A table of minimum direct gap, ionisation energy and electron affinity for single layers

Here we look at 7 single layers. For each one, the table gives the minimum direct gap, ionisation energy and electron affinity, calculated with LDA using SIESTA 5.4.2. The crystal structures used here were relaxed beforehand with a different method, PBE+D3(BJ).

| crystal | minimum direct gap (eV) | ionisation energy (eV) | electron affinity (eV) |
|---|---|---|---|
| SiGe2P3 | 1.740 | 5.790 | 4.07 |
| Bi3SbTe6 | 1.149 | 5.483 | 4.58 |
| GeSn2Se6 | 0.825 | 6.139 | 5.69 |
| BiSbSe3 | 1.121 | 5.866 | 5.18 |
| ZrS2 | 1.535 | 6.444 | 5.50 |
| SiGe5P6 | 1.788 | 5.798 | 4.18 |
| MoSe2 | 1.568 | 5.740 | 4.17 |

Among these crystals, the ionisation energy is highest for ZrS2, where it reaches 6.444 eV. It is lowest for Bi3SbTe6, at 5.483 eV. The ionisation energy and the electron affinity tend to go together here. In most cases, a crystal whose ionisation energy is higher also has an electron affinity that is larger, although there can be exceptions. We can see an exception when we compare SiGe2P3 with Bi3SbTe6. SiGe2P3 has the higher ionisation energy (5.790 eV against 5.483 eV), and yet its electron affinity of 4.07 eV is smaller than the 4.58 eV of Bi3SbTe6.